Degree of spin polarisation near the Fermi level and maximum atomic spin moment computed for crystals of space group P4/mmm that contain oxygen

For 8 crystals of space group P4/mmm that contain oxygen, the degree of spin polarisation near the Fermi level and maximum atomic spin moment were calculated at the SCAN level using VASP. The results are collected in the following table. The crystal structures were relaxed beforehand with PBEsol. The mean atomic mass follows from the formula alone and is not computed.

```
crystal    mean atomic mass (u)  degree of spin polarisation (%)  max. spin moment of an atom (μB)
RbVO2                      42.1                           100.00                               2.5
KVO2                       30.5                           100.00                               2.2
NdV2PbO5                   59.3                            86.83                               2.8
LaV2PbO5                   58.7                            78.16                               1.5
CaFeO2                     32.0                            65.72                               3.3
La2MnSiO6                  45.7                            58.76                               3.4
CsVO2                      54.0                            57.14                               2.7
SrCoAsO2                   50.7                            15.87                               1.9
```

At one end of the maximum atomic spin moment range stands La2MnSiO6 with 3.4 μB. At the other end stands LaV2PbO5 with 1.5 μB. No clear trend connects the maximum atomic spin moment with the mean atomic mass for these crystals. In the series KVO2 2.2 μB, RbVO2 2.5 μB, CsVO2 2.7 μB, one element moves down a group of the periodic table, and the maximum atomic spin moment rises at each step.